## Computed values of elastic constant C12, density and elastic constant C44 for crystals of space group P-4m2

Calculations with PET-OMat-S in UPET 0.3.1 were carried out for 13 crystals of space group P-4m2, and the resulting elastic constant C12, density and elastic constant C44 are tabulated below.

| crystal | C12 (GPa) | density (g/cm³) | C44 (GPa) |
|---|---|---|---|
| Si7Ge | 26.94 | 2.7 | 70.3 |
| Si7Sn | 28.01 | 3.0 | 59.6 |
| Al2AsP | 28.22 | 3.0 | 54.5 |
| Ca2SnPb3Sb2 | 31.10 | 7.5 | 15.6 |
| In4SbP2N | 38.74 | 5.3 | 32.1 |
| Co2PCl | 40.46 | 5.2 | 31.5 |
| MnAl2RePb2 | 48.28 | 9.9 | 45.8 |
| ScAlGa2N4 | 49.47 | 4.6 | 83.6 |
| TaSiC2 | 83.51 | 7.8 | 48.7 |
| ZrHf4TiSi2O16 | 95.77 | 6.7 | 5.7 |
| Ti3V3Tl2C2 | 103.45 | 8.3 | 47.3 |
| Ta2AgSb3 | 108.45 | 10.9 | 65.5 |
| Ni3Pt3Pb2 | 135.58 | 15.4 | 47.2 |

At one end of the range lies Ni3Pt3Pb2, whose density of 15.4 g/cm³ is the highest in the table. At the other end lies Si7Ge, with 2.7 g/cm³. Crystals with a higher density are generally found to have a higher elastic constant C12 as well, although the trend is not followed in every case. Exceptions do occur. For Ca2SnPb3Sb2, a density of 7.5 g/cm³ is found together with an elastic constant C12 of 31.10 GPa, and for ScAlGa2N4, a density of 4.6 g/cm³ together with an elastic constant C12 of 49.47 GPa. Thus Ca2SnPb3Sb2 has the higher density, but its elastic constant C12 is lower. Averaged over the 3 crystals that contain lead, the density comes to 10.9 g/cm³, against 5.8 g/cm³ for the crystals that do not.